# Data on sheets that contain niobium: density of states near the Fermi level and work function

For 6 sheets that contain niobium, the density of states near the Fermi level and work function were calculated with LDA using VASP, and the results are given below. Before these calculations, all structures had been relaxed with r2SCAN+D3(BJ).

```
crystal             form  DOS within 0.2 eV of the Fermi level (states/eV per atom)  work function (eV)
Nb2PdSe2S4      2 layers                                                      0.180                 5.6
Nb2PdS6     single layer                                                      0.179                 5.9
HfTaNb2S8       2 layers                                                      0.386                 5.7
NbMoS4          2 layers                                                      0.533                 6.3
NbW2S6          2 layers                                                      0.348                 6.0
NbS2            3 layers                                                      0.919                 6.4
```

A higher density of states near the Fermi level is, as a rule, accompanied by a larger work function. Compare Nb2PdSe2S4 and Nb2PdS6: the density of states near the Fermi level is 0.180 states/eV per atom for Nb2PdSe2S4 and 0.179 states/eV per atom for Nb2PdS6, while the work function is 5.6 eV and 5.9 eV. So the crystal with the higher density of states near the Fermi level here has the smaller work function. The largest work function in the table belongs to NbS2, at 6.4 eV, and the smallest to Nb2PdSe2S4, at 5.6 eV.